The table lists band gap and electron affinity for 15 single layers, all calculated with PBE+D3 in SIESTA.

```json
[
  {"crystal": "InBiBr6", "band gap (eV)": 2.7, "electron affinity (eV)": 4.42},
  {"crystal": "MgCdBr4", "band gap (eV)": 3.6, "electron affinity (eV)": 3.45},
  {"crystal": "MgCdI4", "band gap (eV)": 2.4, "electron affinity (eV)": 3.75},
  {"crystal": "BiBr3", "band gap (eV)": 3.0, "electron affinity (eV)": 4.29},
  {"crystal": "CaCdCl4", "band gap (eV)": 4.3, "electron affinity (eV)": 3.75},
  {"crystal": "AlP", "band gap (eV)": 2.2, "electron affinity (eV)": 3.06},
  {"crystal": "AlN", "band gap (eV)": 3.1, "electron affinity (eV)": 2.30},
  {"crystal": "AlBN2", "band gap (eV)": 3.9, "electron affinity (eV)": 1.65},
  {"crystal": "InBr3", "band gap (eV)": 2.8, "electron affinity (eV)": 4.36},
  {"crystal": "MgH2O2", "band gap (eV)": 4.0, "electron affinity (eV)": 0.55},
  {"crystal": "Bi2Te2Se", "band gap (eV)": 1.0, "electron affinity (eV)": 4.47},
  {"crystal": "MgCl2", "band gap (eV)": 6.3, "electron affinity (eV)": 2.01},
  {"crystal": "MgCdCl4", "band gap (eV)": 4.3, "electron affinity (eV)": 3.54},
  {"crystal": "InAgI4", "band gap (eV)": 0.7, "electron affinity (eV)": 4.87},
  {"crystal": "Sb2TeSe2", "band gap (eV)": 0.8, "electron affinity (eV)": 4.34}
]
```

On the whole, a larger band gap went with a smaller electron affinity in this table. The comparison of CaCdCl4 with AlN ran the other way. With 4.3 eV against 3.1 eV, CaCdCl4 had the larger band gap, yet its electron affinity of 3.75 eV was larger than the 2.30 eV of AlN. Likewise, BiBr3 had a larger band gap than AlP (3.0 eV against 2.2 eV), while the electron affinity of BiBr3 (4.29 eV) was larger than that of AlP (3.06 eV). Of the crystals listed, InAgI4 had the largest electron affinity, 4.87 eV, and MgH2O2 the smallest electron affinity, 0.55 eV. Crystals that contain indium, 3 in all, averaged 4.55 eV in electron affinity, against 3.10 eV for the remaining ones.